For a first look at silicon-doped crystals that contain germanium, the table shows the distance to the site's neighbours, substitution energy and gap between filled and empty levels of 8 of them, as calculated with PBEsol in GPAW 26.7.0.

| crystal | crystal structure | defect | mean distance to neighbours (Å) | substitution energy (eV) | gap between filled and empty levels (eV) |
|---|---|---|---|---|---|
| Ge | P6_3/mmc | Si-doped, cell of 36 atoms | 2.42 | 0.1 | 0.00 |
| Ge2PBr | – | Si-doped, sheet, cell of 32 atoms | 2.46 | 1.1 | 0.00 |
| GeBiSbTe4 | – | Si-doped, sheet, cell of 28 atoms | 2.90 | 0.6 | 0.00 |
| ZnGeP2 | P-4m2 | Si-doped, cell of 32 atoms | 2.37 | 1.2 | 0.00 |
| Ge3SnSe8 | P-4 | Si-doped, cell of 24 atoms | 2.29 | -0.6 | 1.37 |
| GeSeS | I2_12_12_1 | Si-doped, cell of 36 atoms | 2.22 | -0.7 | 1.60 |
| GeP | – | Si-doped, sheet, cell of 36 atoms | 2.31 | -0.3 | 1.60 |
| Ge3N4 | Fd-3m | Si-doped, cell of 28 atoms | 1.82 | -1.7 | 1.98 |

The gap between filled and empty levels and the substitution energy tend to move in opposite directions: where the gap between filled and empty levels is larger, the substitution energy is mostly lower. Si-doped GeP and Si-doped Ge3SnSe8 go against this. With 1.60 eV, Si-doped GeP has the larger gap between filled and empty levels (for Si-doped Ge3SnSe8 it is 1.37 eV), but the substitution energy of Si-doped GeP, -0.3 eV, is higher than that of Si-doped Ge3SnSe8, -0.6 eV. The highest substitution energy belongs to Si-doped ZnGeP2 (1.2 eV), and the lowest to Si-doped Ge3N4 (-1.7 eV).

All defects here are neutral, and their energies are for atoms exchanged with the pure elements.